Table of substitution energy and maximum atomic spin moment for phosphorus-doped crystals

Below, 10 phosphorus-doped crystals are listed together with their substitution energy and maximum atomic spin moment. All values were obtained from calculations with r2SCAN in the unnamed plane-wave code.

```
crystal,crystal structure,defect,substitution energy (eV),max. spin moment of an atom (μB)
TiSiC2,Cm,"P-doped, cell of 40 atoms",1.55,0.1
Cd5S4O,I-4m2,"P-doped, cell of 30 atoms",2.59,0.4
MgSe,wurtzite,"P-doped, cell of 48 atoms",3.17,0.5
ZnGa2S4,P-42m,"P-doped, cell of 28 atoms",2.02,0.5
ZnTe,wurtzite,"P-doped, cell of 36 atoms",1.22,0.5
GeO2,P4_12_12,"P-doped, cell of 24 atoms",4.42,0.5
Ca2SnO4,Pbam,"P-doped, cell of 28 atoms",6.27,0.5
GeNi2O4,spinel,"P-doped, cell of 56 atoms",5.36,1.7
Fe2O3,R-3c,"P-doped, cell of 40 atoms",-0.43,4.0
MnCN2,R-3m,"P-doped, cell of 32 atoms",2.40,4.4
```

The maximum atomic spin moment and the substitution energy vary largely independently of each other in the table. Values of maximum atomic spin moment extend from 0.1 μB, calculated for P-doped TiSiC2, up to 4.4 μB, calculated for P-doped MnCN2. Defect energies are stated for neutral defects, with atoms exchanged with the pure elements.